Summary of computed bulk modulus, Debye temperature and mean nearest-neighbour distance for crystals of three elements

The table lists the bulk modulus, Debye temperature and mean nearest-neighbour distance of 21 crystals of three elements, calculated with r2SCAN+rVV10 in the unnamed plane-wave code.

```
crystal      structure  bulk modulus (GPa)  elastic Debye temperature (K)  mean nearest-neighbour distance (Å)
YPtSb     half-Heusler                 111                            277                                2.841
Ge2SeS            R-3m                  68                            381                                2.723
AlOs2Mo        Heusler                 303                            411                                2.642
In2AsP            P3m1                  65                            269                                2.573
Ca4As2O         I4/mmm                  64                            430                                2.558
TaAlFe2        Heusler                 244                            560                                2.534
Ca4P2O          I4/mmm                  68                            514                                2.517
Zn2TeSe           P3m1                  58                            247                                2.494
TaCu3Se4         P-43m                  41                            236                                2.437
Al2CdS4         spinel                  91                            392                                2.437
Ga2Te2S             Cc                  32                            193                                2.434
Sc3InN4           Pmmm                 210                            749                                2.245
YGa2N3           P-3m1                 204                            549                                2.199
Sc3GaN4           Pmmm                 219                            814                                2.192
Ti4C3N           Pm-3m                 278                            991                                2.147
PbSb2O6             R3                  59                            319                                2.039
SiPbO3            Cmcm                 139                            453                                1.943
WPbO4           I4_1/a                  81                            246                                1.921
GaAlN2           P-4m2                 206                            752                                1.903
GaAlN2            P3m1                 207                            755                                1.903
NbAlO4            Pbcn                 256                            760                                1.880
```

On the whole, the Debye temperature and the bulk modulus rose together: crystals whose Debye temperature was higher mostly also had a higher bulk modulus. The trend was broken by GaAlN2 (P-4m2) and AlOs2Mo: although the Debye temperature was higher for GaAlN2 (P-4m2) (752 K) than for AlOs2Mo (411 K), the bulk modulus of GaAlN2 (P-4m2) was lower, at 206 GPa against 303 GPa. Among these crystals, the Debye temperature reached its maximum of 991 K for Ti4C3N and its minimum of 193 K for Ga2Te2S.